The maximum gap near the Fermi level and maximum atomic spin moment of tin-doped crystals

Each of the 6 tin-doped crystals in the table has its maximum gap near the Fermi level and maximum atomic spin moment from a calculation with LDA, run in CP2K 2026.2. The geometries are those obtained by relaxing each crystal with r2SCAN.

```
crystal      crystal structure                             defect  max. gap near the Fermi level (eV)  max. spin moment of an atom (μB)
Al5In2As4P3                R3m         Sn-doped, cell of 42 atoms                               0.904                              0.31
Ga2SeS2                 I4_1md         Sn-doped, cell of 30 atoms                               0.852                              0.33
Ga2TeS2                 I4_1md         Sn-doped, cell of 30 atoms                               0.660                              0.38
PbSb2S3O3                   Cm         Sn-doped, cell of 27 atoms                               1.172                              0.40
BN                           –  Sn-doped, sheet, cell of 32 atoms                               3.694                              0.54
ScAlO3                     R3c         Sn-doped, cell of 40 atoms                               3.222                              0.56
```

The largest maximum atomic spin moment belongs to Sn-doped ScAlO3 (0.56 μB), the smallest maximum atomic spin moment to Sn-doped Al5In2As4P3 (0.31 μB). The maximum atomic spin moment and the maximum gap near the Fermi level tend to rise together: a larger maximum atomic spin moment usually comes with a larger maximum gap near the Fermi level.

The tendency does not hold for Sn-doped Ga2TeS2 and Sn-doped Al5In2As4P3. The maximum atomic spin moment of Sn-doped Ga2TeS2 is larger (0.38 μB against 0.31 μB), but its maximum gap near the Fermi level is smaller (0.660 eV against 0.904 eV). For the maximum atomic spin moment, the mean is 0.37 μB over the 3 crystals that contain sulfur and 0.47 μB over all others.